Here are the calculated density and volume per atom for 15 crystals of three elements, obtained with LDA in SIESTA. The mean atomic mass in the table is not a calculated result. It follows from the formula.

| crystal | structure | mean atomic mass (u) | density (g/cm³) | volume per atom (Å³) |
|---|---|---|---|---|
| Li8SO3 | Pm-3m | 11 | 1.988 | 9.439 |
| MgSiN2 | P-6m2 | 20 | 2.640 | 12.644 |
| MgCr2S4 | spinel | 37 | 3.414 | 17.823 |
| AlB3As4 | Pmm2 | 45 | 3.903 | 19.097 |
| HfCdO3 | R3c | 68 | 9.163 | 12.283 |
| MoSnSe4 | P2/m | 88 | 6.500 | 22.589 |
| HfMo2N | Cmmm | 96 | 11.438 | 13.951 |
| PtSn2Se6 | P-3m1 | 101 | 7.248 | 23.072 |
| Ta2Nb3As5 | R-3m | 102 | 9.562 | 17.631 |
| ZnPb2N2 | I4/mmm | 102 | 9.768 | 17.265 |
| ZrHf3Se8 | P-3m1 | 105 | 7.550 | 23.064 |
| In2Pb2Se5 | P-3m1 | 115 | 7.427 | 25.807 |
| Cd3Hg2Te5 | I-4m2 | 138 | 6.839 | 33.419 |
| MnBi2Te4 | R-3m | 140 | 7.724 | 30.198 |
| GaInBi2 | R3m | 151 | 7.309 | 34.219 |

Crystals with a larger volume per atom mostly have a higher mean atomic mass as well, though not without exceptions. MoSnSe4 and ZnPb2N2 go against this. The volume per atom of MoSnSe4 is larger (22.589 Å³ against 17.265 Å³), but its mean atomic mass is lower (88 u against 102 u). The same kind of exception occurs for MgCr2S4 and HfMo2N. Although MgCr2S4 has the larger volume per atom of the two (17.823 Å³ against 13.951 Å³), its mean atomic mass is lower: 37 u against 96 u.